Computed Fermi velocity and density of states near the Fermi level of selected crystals that contain molybdenum

For 9 crystals that contain molybdenum, the Fermi velocity and density of states near the Fermi level given here were calculated with RPBE, using VASP. Before these calculations, the structures were relaxed with PBE.

```
crystal,mean Fermi velocity (×10⁵ m/s),DOS within 0.2 eV of the Fermi level (states/eV per atom)
HfMoN2 (P-6m2),4.4,0.4
MoP (WC type),6.0,0.4
WMoN2 (P3m1),3.1,0.7
ZrMoN2 (P-6m2),4.4,0.4
ReMo (P3m1),3.7,1.1
MoSiC2 (R3m),3.0,0.4
Zn2CoMo (P4/mmm),2.7,1.0
TiMo (Cmmm),4.3,1.2
TiMoN2 (P3m1),2.4,0.4
```

In this table, the density of states near the Fermi level and the Fermi velocity show no clear relation to each other. At 6.0 ×10⁵ m/s, the Fermi velocity of MoP is the highest listed here. The lowest value, 2.4 ×10⁵ m/s, is that of TiMoN2.